Calculated surface energy and mean nearest-neighbour distance of films with (010) faces that contain arsenic

Below are 10 films with (010) faces that contain arsenic. The surface energy and mean nearest-neighbour distance in the table come from MACE-MPA-0 calculations run in MACE 0.3.16.

```
crystal            crystal structure    film  surface energy (J/m²)  mean nearest-neighbour distance (Å)
FeCoAs2(010)                  Pmn2_1  15.6 Å                   1.74                                 2.33
Ru2AsP(010)                   Pmc2_1   6.5 Å                   1.73                                 2.28
Al3AsPN(010)                    Imm2   5.5 Å                   0.81                                 2.12
NiAs2(010)                      Pnnm   5.8 Å                   0.68                                 2.35
Al5As2P3(010)                   Imm2   9.8 Å                   0.67                                 2.38
Ba3Cd2As4(010)                  C2/m   7.0 Å                   0.61                                 2.83
AlGa4As5(010)                     Cm   4.0 Å                   0.55                                 2.44
Al4Sb2AsP(010)                    Cm   4.1 Å                   0.49                                 2.43
Al2Ga3Sb3As2(010)                 Cm   4.2 Å                   0.44                                 2.51
In3Sb2As(010)                   Imm2   6.9 Å                   0.38                                 2.73
```

The mean nearest-neighbour distance and the surface energy tend to move in opposite directions in this table. Compare FeCoAs2(010) with Al3AsPN(010): at 2.33 Å against 2.12 Å, the mean nearest-neighbour distance of FeCoAs2(010) is larger, while its surface energy of 1.74 J/m² is higher than the 0.81 J/m² of Al3AsPN(010). The extremes of the surface energy are FeCoAs2(010) at 1.74 J/m² and In3Sb2As(010) at 0.38 J/m². Compare FeCoAs2(010) and NiAs2(010): almost equal in mean nearest-neighbour distance (2.33 Å vs. 2.35 Å), yet the surface energy differs clearly (1.74 J/m² vs. 0.68 J/m²).